We calculated the formation energy, Drude plasma energy, product of resistivity and mean free path and volume per atom of 16 crystals of space group Fm-3m. The calculations used PBE and were run in VASP 6.6.1.

| crystal | formation energy (eV/atom) | Drude plasma energy (eV) | resistivity × mean free path (×10⁻¹⁶ Ω m²) | volume per atom (Å³) |
|---|---|---|---|---|
| InW3 | 0.5972 | 4.538 | 10.75 | 17.2 |
| YCd3 | -0.2824 | 5.168 | 15.49 | 23.3 |
| YAg3 | -0.2342 | 5.596 | 11.04 | 20.8 |
| K3W | 1.9477 | 1.657 | 19.38 | 40.2 |
| Nb3Mo | -0.0595 | 8.483 | 4.92 | 17.4 |
| CoCu3 | 0.2084 | 5.903 | 7.05 | 11.8 |
| Nb3Au | 0.0465 | 4.964 | 8.35 | 17.9 |
| Fe3Si | -0.3249 | 3.977 | 10.76 | 11.0 |
| NbV3 | 0.0460 | 7.342 | 3.87 | 14.7 |
| AlCu3 | -0.1695 | 9.031 | 7.25 | 12.6 |
| In3W | 0.9172 | 5.068 | 10.90 | 21.7 |
| Zr3V | 0.1698 | 4.929 | 8.37 | 20.9 |
| W3Mo | -0.0049 | 7.225 | 8.38 | 16.1 |
| TaFe3 | -0.1139 | 3.794 | 15.84 | 12.8 |
| YAl3 | -0.0823 | 7.071 | 7.89 | 20.1 |
| ZrV3 | 0.1918 | 6.106 | 4.99 | 15.6 |

In general, a larger product of resistivity and mean free path goes with a lower Drude plasma energy. An exception to the trend: YCd3 has a larger product of resistivity and mean free path than InW3 (15.49 ×10⁻¹⁶ Ω m² against 10.75 ×10⁻¹⁶ Ω m²), but a higher Drude plasma energy (5.168 eV against 4.538 eV). The Drude plasma energy ranges from 1.657 eV for K3W to 9.031 eV for AlCu3.